For 14 crystals that contain chlorine I computed the width of the top valence band and density with PBE. The calculations were carried out in the unnamed code, and the table summarizes the results. I obtained the mean atomic mass from the chemical formula alone, not from the calculations.

```
crystal         structure  top valence band width (eV)  mean atomic mass (u)  density (g/cm³)
KCl           zinc blende                          0.0                    37              1.4
NaCl          zinc blende                          0.3                    29              1.6
KCl             rock salt                          0.5                    37              1.9
ScCl3           ReO3 type                          0.7                    38              2.0
LiCl            rock salt                          1.1                    21              2.1
NaCl            rock salt                          0.7                    29              2.1
RbCl            rock salt                          0.3                    60              2.7
SrCl2            fluorite                          1.0                    53              3.0
CsCl            CsCl type                          0.9                    84              3.8
CsPbCl3  cubic perovskite                          2.0                    89              3.9
BaHCl              P4/nmm                          0.4                    58              4.1
CuCl          zinc blende                          1.1                    49              4.1
AgCl            rock salt                          2.2                    72              5.4
TlCl            CsCl type                          1.8                   120              6.7
```

On the whole, the density rises with the width of the top valence band: where the width of the top valence band is larger, the density is mostly higher too. An exception is LiCl: its width of the top valence band of 1.1 eV is larger than that of BaHCl (0.4 eV), but its density is lower, 2.1 g/cm³ compared with 4.1 g/cm³. The series LiCl 1.1 eV, NaCl (rock salt) 0.7 eV, KCl (rock salt) 0.5 eV, RbCl 0.3 eV differs only in one element, taken down a group, and the width of the top valence band falls monotonically along it. At 2.2 eV, the width of the top valence band of AgCl is the largest in the table. The smallest width of the top valence band, 0.0 eV, belongs to KCl (zinc blende).